A table of 11 films with (100) faces that contain silicon is given below, with the surface energy and mean nearest-neighbour distance of each. These quantities were computed with PET-OMat-S, and UPET 0.3.1 was used for the calculations.

```
crystal	crystal structure	film	surface energy (J/m²)	mean nearest-neighbour distance (Å)
ZrCo2Si2(100)	I4/mmm	7.4 Å	2.42	2.347
TiSi2(100)	Cmcm	3.5 Å	1.96	2.458
ZrHfSi2(100)	P2_1/c	12.2 Å	1.91	2.567
Hf2GaSi(100)	Pmn2_1	7.4 Å	1.91	2.608
NiRuSi2(100)	Pmn2_1	9.0 Å	1.81	2.320
YFeNiSi2(100)	I-4m2	3.8 Å	1.81	2.376
LaMnRuSi2(100)	I-4m2	6.1 Å	1.70	2.542
CoCuSi2(100)	Pmn2_1	10.2 Å	1.53	2.265
LaTiSi2(100)	Pmn2_1	9.3 Å	1.00	2.604
SiO2(100)	rutile	8.5 Å	1.00	1.744
BaSi(100)	Cmcm	9.9 Å	0.58	2.896
```

For BaSi(100), the mean nearest-neighbour distance is largest in the table, at 2.896 Å. For SiO2(100), it is smallest, at 1.744 Å. In this table, mean nearest-neighbour distance and surface energy are not related in any clear way. Clearly different values of surface energy are obtained for Hf2GaSi(100) (1.91 J/m²) and LaTiSi2(100) (1.00 J/m²), even though their mean nearest-neighbour distance is nearly the same (2.608 Å and 2.604 Å).